Values of density and band gap are given for 10 crystals that contain oxygen. They were obtained from PBEsol calculations run in VASP. Mean atomic mass: computed from the formula, independent of the calculations.

\begin{tabular}{lrrr}
\hline
crystal & density (g/cm³) & band gap (eV) & mean atomic mass (u) \\
\hline
MgCdSn4O6 (P3m1) & 5.83 & 0.00 & 59 \\
Ba3Sr2Ta2Nb2O15 (P3m1) & 6.88 & 3.05 & 57 \\
BaO2 (I4\_1/amd) & 3.94 & 0.00 & 56 \\
SrGe2PbO6 (Fm-3m) & 7.95 & 0.00 & 54 \\
LiNbAlBiO6 (Pm) & 6.10 & 2.81 & 43 \\
SrSc2ZrO6 (R32) & 4.83 & 3.12 & 36 \\
VO (NiAs type) & 6.54 & 0.00 & 33 \\
SrLi2SiO4 (P3\_121) & 3.57 & 4.69 & 24 \\
LiMnPO4 (I-4) & 3.00 & 2.44 & 22 \\
Na3CuH4O4 (Cm) & 2.72 & 0.00 & 17 \\
\hline
\end{tabular}

Ba3Sr2Ta2Nb2O15 (mean atomic mass 57 u) and BaO2 (mean atomic mass 56 u) are nearly equal in mean atomic mass but not in band gap, which is 3.05 eV for Ba3Sr2Ta2Nb2O15 and 0.00 eV for BaO2. Within this set, the mean atomic mass gives no useful indication of the band gap. Averaged over the 3 crystals that contain lithium, the band gap is 3.31 eV. The average over the others is 0.88 eV.